# Crystals of space group P6_3/mmc: calculated volume per atom and density

The following table gives calculated values for the volume per atom and density of 7 crystals of space group P6_3/mmc. The calculations were carried out in MACE with MACE-MPA-0. The mean atomic mass given in the table is not a result of the calculations. It follows directly from the chemical formula.

<table>
<tr><th>crystal</th><th>volume per atom (Å³)</th><th>density (g/cm³)</th><th>mean atomic mass (u)</th></tr>
<tr><td>Gd2In</td><td>28.936</td><td>8.2</td><td>143</td></tr>
<tr><td>Ag</td><td>18.024</td><td>9.9</td><td>108</td></tr>
<tr><td>Pd</td><td>15.567</td><td>11.4</td><td>106</td></tr>
<tr><td>TaSi</td><td>20.861</td><td>8.3</td><td>105</td></tr>
<tr><td>FeSi</td><td>14.862</td><td>4.7</td><td>42</td></tr>
<tr><td>SnCN2</td><td>16.741</td><td>3.9</td><td>40</td></tr>
<tr><td>Sc3GeC2</td><td>15.408</td><td>4.2</td><td>39</td></tr>
</table>

Broadly speaking, the volume per atom increases with the mean atomic mass in this set, so that a higher mean atomic mass generally means a larger volume per atom. The trend does not hold for Ag and TaSi. Although the mean atomic mass of Ag is higher (108 u compared with 105 u), its volume per atom of 18.024 Å³ is smaller than the 20.861 Å³ of TaSi. Among these crystals, the volume per atom is largest for Gd2In and smallest for FeSi, with values of 28.936 Å³ and 14.862 Å³ respectively.